The following table gathers 9 point defects in crystals that contain silicon, together with their maximum gap near the Fermi level and maximum atomic spin moment as calculated at the PBE level in SIESTA.

```
crystal     crystal structure                                     defect  max. gap near the Fermi level (eV)  max. spin moment of an atom (μB)
Si2Ge3SnN8                 Pm                  V-doped, cell of 28 atoms                                 1.1                              0.93
ScInSi2O7                  C2          Li interstitial, cell of 34 atoms                                 2.6                              0.39
Si3Ge3N8                   C2  N vacancy (site 4 of 4), cell of 27 atoms                                 0.8                              0.29
Si2GeN4                    Cc                 Bi-doped, cell of 28 atoms                                 1.3                              0.22
Si2GeO6                    C2                                     25% Al                                 4.4                              0.18
TiSi2O6                    C2                 Ag-doped, cell of 36 atoms                                 2.7                              0.18
NaAlSi2O6                C2/c               Na vacancy, cell of 39 atoms                                 5.2                              0.16
SiO2                   P6_322                 Ga-doped, cell of 36 atoms                                 5.4                              0.16
Hf2SiGeO8                 I-4                 In-doped, cell of 24 atoms                                 3.6                              0.09
```

As for the maximum gap near the Fermi level, the two ends of the range are marked by Ga-doped SiO2 with 5.4 eV and by the N vacancy in Si3Ge3N8 with 0.8 eV. As a rule, though not without exceptions, the crystals whose maximum atomic spin moment is larger are those whose maximum gap near the Fermi level is smaller.

Contrary to this tendency, the Na vacancy in NaAlSi2O6 has a larger maximum atomic spin moment than In-doped Hf2SiGeO8 (0.16 μB against 0.09 μB), while its maximum gap near the Fermi level is larger (5.2 eV against 3.6 eV). Averaged over the 6 crystals that contain oxygen, the maximum gap near the Fermi level comes to 4.0 eV, compared with 1.1 eV for the rest of the table.